I ran PBEsol+D3 calculations in SIESTA for 7 films that contain sulfur, and the table collects their electron affinity and band gap. I used structures that had already been relaxed with PBE.

| crystal | crystal structure | film | electron affinity (eV) | band gap (eV) |
|---|---|---|---|---|
| CuBiSCl2(100) | Cmcm | 6.0 Å | 4.546 | 1.333 |
| ZnS(10-10) | P6_3mc | 10.0 Å | 3.814 | 2.129 |
| Cd3Hg2SeS4(11-20) | R3m | 4.2 Å | 3.760 | 1.941 |
| MgCd2SeS2(11-20) | P3m1 | 6.3 Å | 3.712 | 2.173 |
| MgZn3Se2S2(11-20) | P3m1 | 10.0 Å | 3.441 | 2.378 |
| MgZn4SeS4(11-20) | R3m | 5.9 Å | 3.132 | 2.906 |
| CsGaS2(001) | C2/c | 13.8 Å | 2.238 | 2.746 |

Of all entries, MgZn4SeS4(11-20) has the largest band gap, at 2.906 eV, and CuBiSCl2(100) has the smallest, at 1.333 eV. As a rule, the larger the band gap, the smaller the electron affinity, although the trend is not strict. ZnS(10-10) does not fit the trend. Compared with Cd3Hg2SeS4(11-20), its band gap is larger (2.129 eV against 1.941 eV), while its electron affinity is larger (3.814 eV against 3.760 eV). The 3 crystals that contain magnesium have a mean band gap of 2.486 eV. The others average 2.037 eV.